I calculated the longitudinal speed of sound and elastic constant C11 of 10 crystals of space group R3 with MACE-MPA-0+D3(BJ), using MACE 0.3.16, and the values are collected below.

```
crystal         longitudinal speed of sound (km/s)  C11 (GPa)
ScAl3O6                                      9.612        406
MgZnSi2O6                                    8.578        415
YAl3O6                                       8.509        375
Al3InO6                                      8.470        401
LaAl2GaO6                                    7.330        344
Sc2GaInO6                                    7.080        292
MgZn3Si2Sn2O12                               6.141        312
HfCd2GeO6                                    5.870        327
LaGaB2O6                                     5.579        186
Lu2GaInO6                                    5.469        285
```

The elastic constant C11 and the longitudinal speed of sound tend to go together: a higher elastic constant C11 mostly comes with a higher longitudinal speed of sound. Compared with Sc2GaInO6, HfCd2GeO6 has a higher elastic constant C11 (327 GPa against 292 GPa) and still a longitudinal speed of sound that is lower (5.870 km/s against 7.080 km/s). Split by whether they contain aluminium, the crystals give mean longitudinal speeds of sound of 8.480 km/s (the 4 that do) and 6.453 km/s (the rest).